The table gives calculated values of the distance to the site's neighbours and change in volume per atom for 12 barium-doped crystals. The calculations were done in the unnamed code with PBE.

```
crystal,crystal structure,defect,mean distance to neighbours (Å),change in volume (%)
SrCa5,C2/m,"Ba-doped, cell of 36 atoms",4.0092,0.430
Cs2MnTe2,C2/c,"Ba-doped, cell of 30 atoms",3.8803,-2.106
LaPd2Ge2,I4/mmm,"Ba-doped, cell of 25 atoms",3.4183,1.837
Cs3La3Si2I4,Cc,"Ba-doped, cell of 24 atoms",3.2765,3.020
Sr4Sn2BiSbP4,I4mm,"Ba-doped, cell of 24 atoms",3.2541,1.453
RbNaH2O2,Pm,"Ba-doped, cell of 36 atoms",3.0837,0.832
SrHfO3,I4/mcm,"Ba-doped, cell of 40 atoms",2.8437,0.810
SrCaTi2O6,I-42m,"Ba-doped, cell of 40 atoms",2.8107,1.023
KCaCO3F,P-6m2,"Ba-doped, cell of 28 atoms",2.7814,2.325
SrCeO3,P3m1,"Ba-doped, cell of 30 atoms",2.7614,1.906
Y2Si2O7,P2_1/m,"Ba-doped, cell of 44 atoms",2.7247,4.326
CaMnF4,I4/mcm,"Ba-doped, cell of 24 atoms",2.6576,8.109
```

Looking at the distance to the site's neighbours, the two ends of the range are Ba-doped SrCa5 with 4.0092 Å and Ba-doped CaMnF4 with 2.6576 Å. On the whole, the change in volume per atom tends to be smaller where the distance to the site's neighbours is larger.

Ba-doped LaPd2Ge2 departs from this tendency: its distance to the site's neighbours is larger than that of Ba-doped SrHfO3 (3.4183 Å against 2.8437 Å), yet its change in volume per atom is larger (1.837 % against 0.810 %). Another case that does not fit is the comparison of Ba-doped Cs3La3Si2I4 with Ba-doped SrCaTi2O6. Here Ba-doped Cs3La3Si2I4 reaches a larger distance to the site's neighbours of 3.2765 Å, compared with 2.8107 Å for Ba-doped SrCaTi2O6, and yet its change in volume per atom of 3.020 % is larger than the 1.023 % of Ba-doped SrCaTi2O6. Taking only the 6 crystals that contain oxygen, the mean distance to the site's neighbours comes out as 2.8343 Å, compared with 3.4160 Å for the remaining ones.